Bulk modulus, Poisson's ratio and mean nearest-neighbour distance of crystals of space group P6_3/mmc

We calculated the bulk modulus, Poisson's ratio and mean nearest-neighbour distance of 7 crystals of space group P6_3/mmc with r2SCAN, using GPAW 26.7.0. The results are collected in the table.

| crystal | bulk modulus (GPa) | Poisson's ratio | mean nearest-neighbour distance (Å) |
|---|---|---|---|
| CsBr | 8.94 | 0.39 | 3.59 |
| CsF | 19.54 | 0.38 | 2.91 |
| NaLiS | 34.49 | 0.21 | 2.58 |
| Li2S | 39.51 | 0.24 | 2.30 |
| NaCuAs | 45.42 | 0.30 | 2.61 |
| AlN | 223.49 | 0.25 | 1.90 |
| MoB2 | 289.44 | 0.18 | 1.95 |

The mean nearest-neighbour distance was largest for CsBr (3.59 Å) and smallest for AlN (1.90 Å). In most cases, the crystals with the higher bulk modulus showed the smaller mean nearest-neighbour distance. The trend did not hold for NaCuAs and NaLiS: NaCuAs had the higher bulk modulus (45.42 GPa, against 34.49 GPa for NaLiS), but its mean nearest-neighbour distance, 2.61 Å, was larger than that of NaLiS, 2.58 Å.